**Point defects in crystals that contain nitrogen: outward shift of the neighbours, maximum gap near the Fermi level and maximum shift of a host atom**

All values below are calculated results, not measurements: outward shift of the neighbours, maximum gap near the Fermi level and maximum shift of a host atom of 7 point defects in crystals that contain nitrogen, obtained with PBE using the unnamed code.

| crystal | crystal structure | defect | mean outward shift of neighbours (Å) | max. gap near the Fermi level (eV) | max. shift of a host atom (Å) |
|---|---|---|---|---|---|
| Sc3AlGa2N6 | Cm | Sc vacancy (site 1 of 3), cell of 35 atoms | 0.16 | 1.574 | 0.3 |
| Ge3N4 | P6_3/m | Ge vacancy, cell of 27 atoms | 0.02 | 0.882 | 0.4 |
| AlGa5In2N8 | Pm | N vacancy (site 8 of 8), cell of 31 atoms | -0.02 | 0.825 | 0.3 |
| YGa9In2N12 | P1 | N vacancy (site 12 of 12), cell of 23 atoms | -0.05 | 0.773 | 0.2 |
| SrLiN | P4_2/mmc | N vacancy, cell of 23 atoms | 0.12 | 0.469 | 0.1 |
| ScInN2 | R-3m | N vacancy (next to 6 Sc), cell of 31 atoms | 0.07 | 0.422 | 0.1 |
| YGaIn2N4 | Cm | Ga-on-Y antisite, cell of 32 atoms | -0.20 | 0.375 | 0.2 |

As a rule, maximum shift of a host atom and maximum gap near the Fermi level go up together here: a larger maximum shift of a host atom mostly comes with a larger maximum gap near the Fermi level. Compare the Ga-on-Y antisite in YGaIn2N4 with the N vacancy in SrLiN: maximum shift of a host atom 0.2 Å against 0.1 Å, so the Ga-on-Y antisite in YGaIn2N4 has the larger maximum shift of a host atom. Its maximum gap near the Fermi level, 0.375 eV, is still smaller than the 0.469 eV of the N vacancy in SrLiN. The largest maximum gap near the Fermi level in the table belongs to the Sc vacancy in Sc3AlGa2N6 (1.574 eV), the smallest to the Ga-on-Y antisite in YGaIn2N4 (0.375 eV).